We report the degree of spin polarisation near the Fermi level and mean nearest-neighbour distance of 16 crystals of space group R-3m. The values were obtained from PBE calculations in GPAW.

| crystal | degree of spin polarisation (%) | mean nearest-neighbour distance (Å) |
|---|---|---|
| MnCoS2 | 11.86 | 2.419 |
| CoIr | 12.38 | 2.606 |
| FeNi4Ru3 | 14.78 | 2.587 |
| Nb2Co3Ag | 17.96 | 2.579 |
| Y2Al3Fe | 24.89 | 2.853 |
| La2Al3Fe | 27.91 | 2.965 |
| NbCrC2 | 29.77 | 2.134 |
| Al2FeCoAs2 | 30.14 | 2.420 |
| TaCrC2 | 31.28 | 2.141 |
| FeAg | 67.79 | 2.748 |
| NiPt | 67.82 | 2.639 |
| Fe4CoNi2 | 71.63 | 2.437 |
| CrCuSe2 | 72.03 | 2.598 |
| CoPd | 74.51 | 2.651 |
| LiMnS2 | 82.36 | 2.497 |
| MgFeO2 | 100.00 | 2.119 |

The highest degree of spin polarisation near the Fermi level in the table belongs to MgFeO2, at 100.00 %, and the lowest degree of spin polarisation near the Fermi level to MnCoS2, at 11.86 %. The data give no clear sign that the mean nearest-neighbour distance depends on the degree of spin polarisation near the Fermi level.